## Crystals with the zinc-blende structure and their band gaps

We calculate the band gaps of 13 crystals with the zinc-blende structure with G0W0@PBEsol in VASP, and the following table reports the results. The geometries rest on PBE, with which we relax each crystal before the calculations reported here. Unlike the other columns, the mean atomic mass requires no calculation, since the formula determines it.

```
crystal,mean atomic mass (u),band gap (eV)
GaN,42,2.6
BeSe,44,3.6
CdTe,120,1.1
LiCl,21,8.7
MgO,20,5.6
GaP,50,2.1
SnC,65,1.1
SiSn,73,0.8
MgTe,76,3.5
AlN,20,4.8
BAs,43,1.8
BeS,21,4.4
CuI,95,1.9
```

On the whole, the band gap falls as the mean atomic mass rises, although the trend admits exceptions. MgTe and BAs depart from the trend. With a mean atomic mass of 76 u, MgTe exceeds BAs (43 u), yet the band gap of MgTe, 3.5 eV, is larger than that of BAs, 1.8 eV. LiCl shows the largest band gap in the table (8.7 eV), while SiSn shows the smallest (0.8 eV).